For 6 crystals that contain tellurium, we calculated the Fermi velocities with PW91 in GPAW 26.7.0, and the results are listed in the table. The structures used here had already been relaxed with another method, PBE. Do not confuse the mean atomic mass with the calculated values. It is taken from the formula.

```
crystal,mean atomic mass (u),mean Fermi velocity (×10⁵ m/s)
Zn2TeSe (P-6m2),84,5.00
AgTe (zinc blende),118,5.44
Cd2TeSe (P-6m2),108,3.70
Mn2TeS (R3m),67,1.79
Fe2TeSe (P-6m2),80,1.16
HgSnTeS (R3m),120,6.19
```

On the whole, Fermi velocity and mean atomic mass move in the same direction here. Crystals with a higher Fermi velocity mostly show a higher mean atomic mass. The tendency does not hold everywhere. Take Zn2TeSe and Cd2TeSe: Zn2TeSe has the higher Fermi velocity, 5.00 ×10⁵ m/s against 3.70 ×10⁵ m/s, but its mean atomic mass of 84 u is lower than the 108 u of Cd2TeSe. If we sort the table by Fermi velocity, HgSnTeS comes out on top with 6.19 ×10⁵ m/s and Fe2TeSe at the bottom with 1.16 ×10⁵ m/s.